## Films with (10-10) faces: calculated surface energy and mean nearest-neighbour distance

This table summarises the surface energy and mean nearest-neighbour distance of 13 films with (10-10) faces. Each value comes from an MEAM calculation run in LAMMPS 22 Jul 2025.

| crystal | crystal structure | film | surface energy (J/m²) | mean nearest-neighbour distance (Å) |
|---|---|---|---|---|
| Al3CoNi2(10-10) | P-3m1 | 7.0 Å | 1.62 | 2.38 |
| CoCu(10-10) | P-3m1 | 4.4 Å | 1.59 | 2.43 |
| Al3Ni2(10-10) | P-3m1 | 10.5 Å | 1.66 | 2.44 |
| Ni(10-10) | hcp | 16.9 Å | 1.67 | 2.47 |
| Co(10-10) | hcp | 13.0 Å | 2.12 | 2.47 |
| NiPt(10-10) | R-3m | 5.4 Å | 1.87 | 2.50 |
| FePd(10-10) | R-3m | 6.2 Å | 1.97 | 2.59 |
| Al(10-10) | hcp | 9.8 Å | 0.61 | 2.78 |
| Ti(10-10) | hcp | 10.1 Å | 2.30 | 2.85 |
| MgAl(10-10) | R-3m | 10.5 Å | 0.67 | 2.88 |
| Zr(10-10) | hcp | 11.0 Å | 2.16 | 3.14 |
| CaMg2(10-10) | P6_3/mmc | 10.8 Å | 0.69 | 3.19 |
| Y(10-10) | hcp | 15.6 Å | 1.59 | 3.58 |

There is no obvious connection between the surface energy and the mean nearest-neighbour distance of these crystals.